**Calculated elastic constant C13, transverse speed of sound and Poisson's ratio of crystals that contain niobium**

This table holds the elastic constant C13, transverse speed of sound and Poisson's ratio that I calculated for 13 crystals that contain niobium. The calculations were done with SevenNet-l3i5 in SevenNet.

```
crystal	C13 (GPa)	transverse speed of sound (km/s)	Poisson's ratio
BaSrNb2O6 (P4/mmm)	93	3.5	0.31
NbP (I4_1md)	129	4.0	0.28
Ba3Zr2Nb2O12 (R-3m)	109	4.0	0.26
Hf2NbMoN4 (I-4m2)	165	2.5	0.39
Li2NbBiO6 (R-3)	87	3.3	0.27
NbAs (I4_1md)	139	3.0	0.32
ZrNbSi2O8 (I-4m2)	151	4.3	0.32
TaNb2CN2 (I4mm)	166	3.3	0.33
NbVSi3C5 (P3m1)	133	4.0	0.34
Nb2C (CdI2 type)	154	3.2	0.33
NbN (I4_1md)	134	4.2	0.27
TaNbCrC3 (I4mm)	121	4.0	0.29
Nb2VCN2 (I4mm)	129	4.0	0.31
```

Sorting by Poisson's ratio shows a tendency: the crystals with a higher Poisson's ratio mostly have a higher elastic constant C13. BaSrNb2O6 and NbN are an exception. BaSrNb2O6 has the higher Poisson's ratio (0.31 against 0.27). Yet its elastic constant C13 is lower, at 93 GPa against 134 GPa. For the series NbN 134 GPa, NbP 129 GPa, NbAs 139 GPa, in which one element moves down its group, I find that the elastic constant C13 goes up at some steps and down at others.